Table of minimum optical phonon frequency and entropy at 298 K for crystals of space group Pnma

The table below lists the minimum optical phonon frequency and entropy at 298 K of 13 crystals of space group Pnma, all of which I calculated with PET-OMAD-S in UPET 0.3.1.

| crystal | min. optical phonon at Γ (cm⁻¹) | entropy at 298 K (J/(K·mol of atoms)) |
|---|---|---|
| PbBr2 | 14.51 | 53.3 |
| Ba2Si | 40.26 | 47.0 |
| LaGe | 69.12 | 42.9 |
| LuPtSi | 70.97 | 37.3 |
| LaSi | 81.51 | 35.3 |
| Mg2Ge | 52.40 | 32.3 |
| HfPtSi | 79.47 | 32.2 |
| ZrPtSi | 83.08 | 29.8 |
| PdSi | 93.03 | 28.9 |
| TiPtSi | 78.77 | 27.5 |
| CaF2 | 83.54 | 24.3 |
| SrH2 | 78.39 | 16.0 |
| CoB | 209.38 | 14.6 |

In general I found that a higher entropy at 298 K goes together with a lower minimum optical phonon frequency, but not in every case. For ZrPtSi and SrH2, the relation is reversed. The entropy at 298 K of ZrPtSi is higher (29.8 J/(K·mol of atoms) against 16.0 J/(K·mol of atoms)), but its minimum optical phonon frequency is higher (83.08 cm⁻¹ against 78.39 cm⁻¹).

A further exception in my data is LuPtSi compared with Mg2Ge. Although the entropy at 298 K of LuPtSi is higher (37.3 J/(K·mol of atoms), against 32.3 J/(K·mol of atoms) for Mg2Ge), its minimum optical phonon frequency is higher, at 70.97 cm⁻¹ compared with 52.40 cm⁻¹. The crystals TiPtSi 78.77 cm⁻¹, ZrPtSi 83.08 cm⁻¹, HfPtSi 79.47 cm⁻¹ differ only in one element, which moves down a group. Along this series the minimum optical phonon frequency does not change in one direction only.